# Calculated lattice parameter a, density and band gap for crystals of the CdI2 type

This table gathers calculated lattice parameter a, density and band gap for 6 crystals of the CdI2 type. The calculations were done in GPAW 26.7.0 with PBE+D3. Note for the mean atomic mass: it comes from the formula alone, not from the calculations.

```
crystal,a (Å),density (g/cm³),band gap (eV),mean atomic mass (u)
Ag2H,2.9308,9.782,0.0,72
SnSe2,3.8525,5.768,0.5,92
SnS2,3.6783,4.350,1.4,61
SiS2,3.2877,2.781,1.3,31
Na2H,3.3947,1.282,0.0,16
Li2H,2.7768,0.759,0.0,5
```

The highest density belongs to Ag2H (9.782 g/cm³). The lowest density belongs to Li2H (0.759 g/cm³). On the whole, the density goes up with the mean atomic mass: where the mean atomic mass is higher, the density tends to be higher too. Not every pair fits. SnSe2 has a mean atomic mass of 92 u and Ag2H one of 72 u, so the mean atomic mass of SnSe2 is higher, but the density of SnSe2 is lower: 5.768 g/cm³, compared with 9.782 g/cm³ for Ag2H. The comparison between SnSe2 and Ag2H is settled by volume. With 26.55 Å³ per atom against 12.26 Å³, the atoms of SnSe2 are spread out enough that, despite their greater mass, its density ends up lower, since density is the mean atomic mass divided by the volume per atom.